Results for carbon vacancies: defect formation energy and outward shift of the neighbours

Using VASP 6.6.1 at the PBE level, I obtained the defect formation energy and outward shift of the neighbours of 19 carbon vacancies, as listed below.

| crystal | crystal structure | defect | defect formation energy (eV) | mean outward shift of neighbours (Å) |
|---|---|---|---|---|
| Si2GeC3 | P3m1 | C vacancy (next to 1 Ge and 3 Si), cell of 23 atoms | 3.54 | 0.049 |
| LaB4C2 | Amm2 | C vacancy, cell of 27 atoms | -0.08 | 0.028 |
| Al6C3N2 | R-3m | C vacancy (4-fold site), cell of 32 atoms | 2.22 | -0.060 |
| TiSi5C6 | P3m1 | C vacancy (site 5 of 6), cell of 47 atoms | 1.68 | -0.081 |
| Zr2HfCN2 | Immm | C vacancy, cell of 29 atoms | 1.74 | 0.088 |
| Nb2AlC | P6_3/mmc | C vacancy, cell of 31 atoms | 2.54 | 0.009 |
| Si6GeC5 | P31m | C vacancy (site 2 of 2), cell of 35 atoms | 2.96 | -0.108 |
| Zr3NbC4 | R-3m | C vacancy (next to 6 Zr), cell of 31 atoms | 1.12 | 0.076 |
| Zn5TeC2 | P-62m | C vacancy, −2% biaxial strain in the (0001) plane, cell of 23 atoms | -0.08 | -0.170 |
| ZrHf3CN3 | I4mm | C vacancy, cell of 31 atoms | 2.04 | 0.049 |
| TaNbC2 | R-3m | C vacancy (next to 3 Nb and 3 Ta), cell of 31 atoms | 0.40 | 0.059 |
| ZrTaC2 | P4/mmm | C vacancy (next to 2 Ta and 4 Zr), −1.6% biaxial strain in the (001) plane, cell of 31 atoms | 0.77 | 0.069 |
| Si8GeC3 | Cm | C vacancy (site 2 of 3), cell of 35 atoms | 0.95 | 0.545 |
| Zr2Hf2C3N | R3m | C vacancy (next to 3 Hf and 3 Zr), cell of 31 atoms | 1.61 | 0.070 |
| HfMoCN | P3m1 | C vacancy, cell of 35 atoms | 0.87 | 0.015 |
| Si2GeC | R3m | C vacancy, cell of 27 atoms | -0.91 | -0.239 |
| Ti3CN2 | P-3m1 | C vacancy, cell of 23 atoms | 1.03 | 0.076 |
| MoSi2C3 | P3m1 | C vacancy (site 2 of 6), cell of 47 atoms | 3.22 | 0.080 |
| Zr3Ti2C5 | C2/m | C vacancy (site 1 of 3), cell of 29 atoms | 0.53 | 0.108 |

Among these crystals, the defect formation energy of the C vacancy in Si2GeC3 is highest, at 3.54 eV, while that of the C vacancy in Si2GeC is lowest, at -0.91 eV. Knowing the outward shift of the neighbours of a crystal in this table tells me little about its defect formation energy.

I treat the defects as neutral and take the pure elements as the source and sink of exchanged atoms.